The table lists 14 crystals that contain carbon with their elastic constant C44, mean nearest-neighbour distance, elastic constant C12 and shear modulus. All values were calculated with MACE-MPA-0 in MACE 0.3.16.

| crystal | structure | C44 (GPa) | mean nearest-neighbour distance (Å) | C12 (GPa) | shear modulus (GPa) |
|---|---|---|---|---|---|
| In2CS | P3m1 | 9.5 | 2.2792 | 34.39 | 18.2 |
| SrHfCO | P3m1 | 12.9 | 2.1542 | 82.21 | 22.5 |
| Zr2HfSi3C6 | P31m | 28.0 | 1.9640 | 131.73 | 39.8 |
| Ti2TaCN2 | P3m1 | 28.1 | 2.1791 | 181.36 | 88.9 |
| ZrSnC2 | P-4m2 | 30.6 | 2.1910 | 53.72 | 23.7 |
| TaV2CN2 | P3m1 | 35.8 | 2.1103 | 215.67 | 81.3 |
| Hf4AlCdC2 | P-6m2 | 66.2 | 2.4686 | 83.20 | 74.5 |
| Si4SnC5 | R3m | 101.5 | 1.9178 | 107.11 | 124.8 |
| TaAlC2 | P4/mmm | 102.2 | 2.2040 | 129.59 | 118.0 |
| Ta4CN3 | P-3m1 | 109.5 | 2.1866 | 264.73 | 99.3 |
| ZrTaC2 | P4/mmm | 204.7 | 2.2896 | 219.63 | 218.6 |
| Ti3C2N | P-3m1 | 210.6 | 2.1395 | 148.09 | 200.0 |
| Ta2Nb2VC5 | R3m | 223.4 | 2.2027 | 194.21 | 193.8 |
| Ta2NbC3 | P-3m1 | 233.0 | 2.2327 | 218.39 | 204.0 |

No clear link between the elastic constant C44 and the mean nearest-neighbour distance appears in these results. Hf4AlCdC2 has the largest mean nearest-neighbour distance in the table, 2.4686 Å. Si4SnC5 has the smallest, 1.9178 Å.